A computational survey of substitution energy and distance to the site's neighbours in zinc-doped crystals that contain copper

The table below summarises the substitution energy and distance to the site's neighbours of 14 zinc-doped crystals that contain copper. All values were obtained from PET-MAD-S 1.6 calculations performed in UPET.

<table>
<tr><th>crystal</th><th>crystal structure</th><th>defect</th><th>substitution energy (eV)</th><th>mean distance to neighbours (Å)</th></tr>
<tr><td>Cu3Se2</td><td>P-42_1m</td><td>Zn-doped, cell of 30 atoms</td><td>-0.7</td><td>2.58</td></tr>
<tr><td>Cu2HgSnTe4</td><td>I-42m</td><td>Zn-doped, cell of 32 atoms</td><td>-0.7</td><td>2.69</td></tr>
<tr><td>Cu3SbTe4</td><td>I-42m</td><td>Zn-doped, cell of 32 atoms</td><td>-0.6</td><td>2.65</td></tr>
<tr><td>Hf2CuSb3</td><td>P-4m2</td><td>Zn-doped, cell of 24 atoms</td><td>-0.4</td><td>2.91</td></tr>
<tr><td>Cu</td><td>fcc</td><td>Zn-doped, cell of 27 atoms</td><td>-0.4</td><td>2.54</td></tr>
<tr><td>ZrCdCu2</td><td>Heusler</td><td>Zn-doped, cell of 32 atoms</td><td>-0.2</td><td>2.79</td></tr>
<tr><td>AlCu</td><td>R-3m</td><td>Zn-doped, cell of 32 atoms</td><td>0.1</td><td>2.66</td></tr>
<tr><td>Al2Cu</td><td>P2/m</td><td>Zn-doped, cell of 36 atoms</td><td>0.1</td><td>2.69</td></tr>
<tr><td>TiAl3Cu</td><td>P3m1</td><td>Zn-doped, cell of 30 atoms</td><td>0.3</td><td>2.70</td></tr>
<tr><td>Al4CuRh</td><td>I422</td><td>Zn-doped, cell of 24 atoms</td><td>0.4</td><td>2.98</td></tr>
<tr><td>Hf2Al3Cu</td><td>R-3m</td><td>Zn-doped, cell of 24 atoms</td><td>0.5</td><td>2.58</td></tr>
<tr><td>AlCuGe2P4</td><td>I-4</td><td>Zn-doped, cell of 32 atoms</td><td>0.6</td><td>2.36</td></tr>
<tr><td>CuAg4PdSn2</td><td>Pm</td><td>Zn-doped, cell of 32 atoms</td><td>0.7</td><td>2.94</td></tr>
<tr><td>Al3NiCuPt</td><td>R3m</td><td>Zn-doped, cell of 24 atoms</td><td>0.7</td><td>2.70</td></tr>
</table>

The data provide no clear evidence of a correlation between the substitution energy and the distance to the site's neighbours. The distance to the site's neighbours is largest for Zn-doped Al4CuRh, at 2.98 Å, and smallest for Zn-doped AlCuGe2P4, at 2.36 Å.

The defects considered are neutral, with formation energies referenced to exchange of atoms with the elemental phases.